# The minimum direct gaps of crystals of three elements

What follows is a table of 8 crystals of three elements together with their minimum direct gaps. The values are not measured but calculated, using PW91 as implemented in GPAW 26.7.0. The geometries on which these values rest were obtained earlier by relaxation with PBEsol. Unlike the other columns, the mean atomic mass requires no calculation of this kind, since it is fixed by the formula alone.

| crystal | mean atomic mass (u) | minimum direct gap (eV) |
|---|---|---|
| HfPbO3 (cubic perovskite) | 86.74 | 2.5 |
| KTa3O8 (Pmmn) | 59.16 | 3.3 |
| LaScO3 (Pnma) | 46.37 | 4.0 |
| HfSiO4 (C2/m) | 45.10 | 4.9 |
| ScInO3 (P6_3/mmc) | 41.55 | 2.4 |
| GaB2P3 (I-4m2) | 30.71 | 0.6 |
| Si5GeN8 (I-4) | 23.22 | 3.9 |
| MgCO3 (R-3c) | 16.86 | 5.7 |

In this table the mean atomic mass does not follow the minimum direct gap in any evident manner. The minimum direct gaps range from 0.6 eV for GaB2P3 up to 5.7 eV for MgCO3.